# Computed birefringence and density of crystals that contain iodine

Below are birefringence and density of 10 crystals that contain iodine, calculated with PBEsol using the unnamed code. Unlike the other columns, the mean atomic mass needs no calculation beyond the formula.

```
crystal    structure  birefringence, extraordinary less ordinary index  density (g/cm³)  mean atomic mass (u)
Cs2ZrI6        Fm-3m                                             0.000             4.85                124.27
Na3LiI4        Pm-3m                                             0.000             3.88                 72.94
Cs2TeI6        Fm-3m                                             0.000             4.91                128.31
TlI        rock salt                                             0.000             6.74                165.64
Cs2HfI6        Fm-3m                                             0.000             5.23                133.97
Cs3KI2Cl2     I4/mmm                                            -0.015             3.36                 95.32
GaI3O9          P6_3                                            -0.091             5.33                 45.72
Ba2IBrF2        P4mm                                            -0.042             5.43                 86.58
CsK3I2Cl2     I4/mmm                                            -0.003             2.94                 71.86
ScI3O9          P6_3                                            -0.150             4.76                 43.82
```

The 5 crystals that contain caesium have a mean birefringence of -0.004, the others one of -0.057. On the whole, mean atomic mass follows birefringence: where the birefringence is higher, the mean atomic mass tends to be higher. The trend does not hold for Na3LiI4 and Cs3KI2Cl2. Although the birefringence of Na3LiI4 is higher (0.000 versus -0.015), its mean atomic mass is lower (72.94 u versus 95.32 u).